**Calculated volume per atom and density in crystals of space group R-3m**

Calculated volume per atom and density are given here for 15 crystals of space group R-3m. The method is PET-OMat-S, and the program is UPET. The mean atomic mass is not a calculated result. It follows from the formula.

| crystal | volume per atom (Å³) | mean atomic mass (u) | density (g/cm³) |
|---|---|---|---|
| Mg3ZnS4 | 17.57 | 33 | 3.15 |
| Li2Mn3CuO8 | 10.27 | 26 | 4.28 |
| LiVSe2 | 18.64 | 54 | 4.81 |
| Li2NbCo3O8 | 9.93 | 29 | 4.92 |
| LiInSe2 | 22.19 | 70 | 5.23 |
| V2PN | 11.24 | 37 | 5.42 |
| Ga2SbP | 20.69 | 73 | 5.86 |
| Li2TaCo3O8 | 9.89 | 36 | 5.99 |
| CaHfH6 | 7.71 | 28 | 6.05 |
| Ga4InN5 | 10.43 | 46 | 7.39 |
| Fe3Co | 10.66 | 57 | 8.82 |
| VPbN2 | 13.02 | 72 | 9.13 |
| CoMo3 | 14.70 | 87 | 9.79 |
| W2SiC | 13.07 | 102 | 12.96 |
| HfTa4C5 | 11.45 | 96 | 13.95 |

Where the density is higher, the mean atomic mass is usually higher too. Compare CaHfH6 with LiVSe2. The density of CaHfH6 is higher: 6.05 g/cm³ against 4.81 g/cm³. The mean atomic mass of CaHfH6 is lower: 28 u against 54 u.

Density is mean atomic mass over volume per atom. The atoms of LiVSe2 are heavier than those of CaHfH6. They also take up more room, 18.64 Å³ against 7.71 Å³. The larger volume makes LiVSe2 the less dense of the two. Averaged over the 5 crystals that contain lithium, the density is 5.05 g/cm³. Averaged over the others, it is 8.25 g/cm³.